Runs in the unnamed code with HSE06 gave the gap between filled and empty levels and change in volume per atom of the 12 germanium-doped crystals that contain oxygen listed in the table.

```
crystal	crystal structure	defect	gap between filled and empty levels (eV)	change in volume (%)
SiO2	P3_221	Ge-doped, cell of 27 atoms	2.083	5.327
LiTaO3	R3c	Ge-doped, cell of 40 atoms	1.363	4.805
YAl3B4O12	R32	Ge-doped, cell of 40 atoms	2.326	2.760
MgSiO3	Cmcm	Ge-doped, cell of 30 atoms	6.449	2.105
ZrSiO4	I4_1/amd	Ge-doped, cell of 36 atoms	6.459	1.289
LaAsO4	I4_1/a	Ge-doped, cell of 24 atoms	0.364	0.810
AlBiO3	R3c	Ge-doped, cell of 40 atoms	0.000	0.521
BaNi2As2O8	R-3	Ge-doped, cell of 52 atoms	0.550	0.344
Ba3SnO	Pm-3m	Ge-doped, cell of 35 atoms	0.000	-0.693
TaNO	C2/m	Ge-doped, cell of 36 atoms	1.736	-0.851
SrSnO3	Imma	Ge-doped, cell of 30 atoms	3.336	-2.733
Sr2SnO4	Cmce	Ge-doped, cell of 28 atoms	4.601	-3.240
```

Comparing the gap between filled and empty levels with the change in volume per atom gave no clear pattern for this set. The mean change in volume per atom was −2.222 % among the 3 crystals that contain tin and 1.901 % among the rest.